The values in this table are calculated net spin moments per atom for 6 crystals of space group I4mm, obtained with SCAN as implemented in VASP 6.6.1. Structures used here come from an earlier relaxation with PBEsol. The column of mean atomic mass is derived from the formula alone and involves no calculation.

```
crystal   net moment per atom (μB)  mean atomic mass (u)
FeCoNi                       1.720                 57.82
CoNiCu                       0.806                 60.39
Ti2CrC2N                     0.357                 30.96
TaVSe5                       0.117                 89.54
TiNbCu3                      0.050                 66.28
Hf2VCN2                      0.000                 74.66
```

Across the table, the mean atomic mass tends to be lower in crystals whose net spin moment per atom is larger. FeCoNi and Ti2CrC2N go against this tendency. The net spin moment per atom of FeCoNi is larger (1.720 μB against 0.357 μB), yet its mean atomic mass is higher: 57.82 u against 30.96 u. At 1.720 μB, the net spin moment per atom of FeCoNi is the largest in the table. The smallest is that of Hf2VCN2, at 0.000 μB.